# Density of states at the Fermi level and net spin moment per atom in a set of crystals that contain iron

The following table gives the density of states at the Fermi level and net spin moment per atom for 6 crystals that contain iron. The values are results of PBEsol calculations run in SIESTA. The underlying structures are those obtained from an earlier relaxation with PBE. The mean atomic mass in the table is not a calculated result but follows directly from the chemical formula.

| crystal | structure | DOS at the Fermi level (states/eV per atom) | net moment per atom (μB) | mean atomic mass (u) |
|---|---|---|---|---|
| FeCoPd2 | P4/mmm | 1.038 | 1.40 | 82 |
| Fe5Pt | Cmmm | 0.593 | 2.33 | 79 |
| Fe3Cu3Sn2 | P-6m2 | 0.394 | 0.90 | 74 |
| Fe2NiSn | Ama2 | 0.758 | 1.26 | 72 |
| FeCoNi2 | P4/mmm | 0.891 | 1.42 | 58 |
| FeO | P4_2/mmc | 0.961 | 1.17 | 36 |

The crystals FeCoPd2 and Fe3Cu3Sn2 mark the two ends of the range in density of states at the Fermi level, with 1.038 states/eV per atom and 0.394 states/eV per atom, respectively. Comparing the columns for density of states at the Fermi level and net spin moment per atom reveals no consistent trend.